## Calculated outward shift of the neighbours, defect formation energy and maximum shift of a host atom for oxygen vacancies

The outward shift of the neighbours, defect formation energy and maximum shift of a host atom of 10 oxygen vacancies were computed at the MACE-MPA-0+D3(BJ) level with MACE. The table below collects the results.

```
crystal     crystal structure                                                                                      defect  mean outward shift of neighbours (Å)  defect formation energy (eV)  max. shift of a host atom (Å)
SbPO4                  P2_1/m                                                   O vacancy (site 3 of 3), cell of 23 atoms                                -0.242                         4.592                          0.421
MgZnO2                 Pmc2_1                                                   O vacancy (site 1 of 2), cell of 31 atoms                                -0.169                         5.440                          0.334
HfSnO4                   Cmmm  O vacancy (next to 1 Hf and 2 Sn), +3% biaxial strain in the (001) plane, cell of 23 atoms                                 0.024                         4.633                          0.214
Ba2TiSnO6               Fm-3m                                                                 O vacancy, cell of 39 atoms                                -0.002                         4.326                          0.279
Cu2SO4                   Fddd                                                                 O vacancy, cell of 27 atoms                                -0.240                         2.885                          0.343
Hf2SiGeO8                 I-4                                                  O vacancy (next to 1 Ge), cell of 23 atoms                                -0.330                         4.402                          0.331
ZnCdC2O6                  R-3                                                                 O vacancy, cell of 39 atoms                                -0.129                         4.804                          0.415
BaSrTi2O6                  Cm                                                   O vacancy (site 2 of 4), cell of 29 atoms                                 0.189                         5.159                          0.270
ZnO                      Immm                          O vacancy, −1% biaxial strain in the (110) plane, cell of 31 atoms                                -0.075                         4.881                          0.077
Mg2Al3GaO8                 Cm                                                   O vacancy (site 7 of 8), cell of 27 atoms                                -0.198                         4.235                          0.301
```

Outward shift of the neighbours and maximum shift of a host atom tended to move in opposite directions: where the outward shift of the neighbours was larger, the maximum shift of a host atom was mostly smaller. The O vacancy in ZnCdC2O6 and the O vacancy in Hf2SiGeO8 did not follow this tendency. The O vacancy in ZnCdC2O6 had the larger outward shift of the neighbours of the two (-0.129 Å against -0.330 Å), but its maximum shift of a host atom of 0.415 Å was larger than the 0.331 Å of the O vacancy in Hf2SiGeO8. The O vacancy in BaSrTi2O6 had the largest outward shift of the neighbours in the table (0.189 Å), and the O vacancy in Hf2SiGeO8 had the smallest outward shift of the neighbours (-0.330 Å). The pure elements served as the reservoir for exchanged atoms, and the defects were neutral.